We tabulate the minimum optical phonon frequency, volume per atom and shear modulus for 11 crystals of two elements. Every entry was calculated. The method is SevenNet-l3i5, and the program is SevenNet.

| crystal | structure | min. optical phonon at Γ (cm⁻¹) | volume per atom (Å³) | shear modulus (GPa) |
|---|---|---|---|---|
| MgZn13 | Fm-3c | −81 | 16.4 | 12 |
| Bi3Sb5 | R3m | 33 | 34.0 | 13 |
| Si5Sn7 | P3m1 | 19 | 28.9 | 15 |
| Si5Sn | Cmc2_1 | 41 | 24.2 | 27 |
| SiGe9 | Imm2 | 64 | 23.4 | 30 |
| Fe7Cu | Fm-3m | 101 | 11.9 | 33 |
| Si3Ge7 | R3m | 48 | 22.6 | 34 |
| Fe3Pt2 | P4/mmm | 24 | 13.5 | 38 |
| InN | wurtzite | 86 | 16.1 | 50 |
| Fe2Ni | I4/mmm | 142 | 11.6 | 62 |
| Zr3O2 | R-3c | 105 | 14.6 | 64 |

The highest minimum optical phonon frequency belongs to Fe2Ni, with 142 cm⁻¹. The lowest belongs to MgZn13, with −81 cm⁻¹. Crystals with a higher minimum optical phonon frequency mostly have a higher shear modulus as well. This is a tendency, not a strict rule. An exception: SiGe9 has a minimum optical phonon frequency of 64 cm⁻¹, above the 24 cm⁻¹ of Fe3Pt2. Its shear modulus, 30 GPa, is lower than the 38 GPa of Fe3Pt2.

In the phonon table, imaginary frequencies appear with a minus sign. Where one appears, the structure is not stable in this form.